Calculated here with SCAN in GPAW: minimum direct gap and effective electron mass of 6 crystals that contain boron, one row per crystal. For the structures, a prior r2SCAN relaxation was used. Unlike the other columns, the mean atomic mass was not obtained from the calculations. It follows from the formula.

```
crystal	mean atomic mass (u)	minimum direct gap (eV)	electron mass (mₑ)
B3Sb2As (Imm2)	58.5	1.499	0.297
GaBSbAs (R3m)	69.3	1.022	0.300
AlGa2BN4 (Pm)	29.2	3.042	0.352
GaBN2 (P3m1)	27.1	3.853	0.360
YScBN3 (Imm2)	31.1	1.132	0.424
CuBSeS (P-4)	46.3	1.838	0.477
```

There is a general tendency for a higher mean atomic mass to come with a smaller minimum direct gap. Compared with YScBN3, B3Sb2As has a higher mean atomic mass, 58.5 u against 31.1 u, and nevertheless a larger minimum direct gap, 1.499 eV against 1.132 eV. The largest minimum direct gap in the table belongs to GaBN2 (3.853 eV), the smallest minimum direct gap to GaBSbAs (1.022 eV).